Listed here are 8 films with (11-20) faces and their minimum direct gap, electron affinity and mean nearest-neighbour distance, each value calculated by Quantum ESPRESSO 7.5 with PBEsol.

| crystal | crystal structure | film | minimum direct gap (eV) | electron affinity (eV) | mean nearest-neighbour distance (Å) |
|---|---|---|---|---|---|
| Al2O3(11-20) | R3m | 6.0 Å | 4.03 | 2.705 | 1.78 |
| TiZnO3(11-20) | R-3 | 5.1 Å | 2.87 | 4.058 | 1.88 |
| MgZnO2(11-20) | P3m1 | 9.8 Å | 2.09 | 3.693 | 1.93 |
| MgZn2O3(11-20) | P3m1 | 8.1 Å | 1.74 | 3.978 | 1.92 |
| AlAgO2(11-20) | P6_3/mmc | 7.2 Å | 1.49 | 3.741 | 1.89 |
| AlCuO2(11-20) | P6_3/mmc | 4.3 Å | 1.35 | 3.273 | 1.80 |
| CdS(11-20) | NiAs type | 11.5 Å | 1.17 | 5.035 | 2.61 |
| LiBiO3(11-20) | R-3c | 10.8 Å | 0.17 | 7.162 | 1.95 |

A larger electron affinity generally goes with a larger mean nearest-neighbour distance here, though not in every case. Compare TiZnO3(11-20) and MgZnO2(11-20). TiZnO3(11-20) has a larger electron affinity (4.058 eV vs 3.693 eV), but its mean nearest-neighbour distance is smaller: 1.88 Å vs 1.93 Å. CdS(11-20) has the largest mean nearest-neighbour distance at 2.61 Å. Al2O3(11-20) has the smallest mean nearest-neighbour distance at 1.78 Å.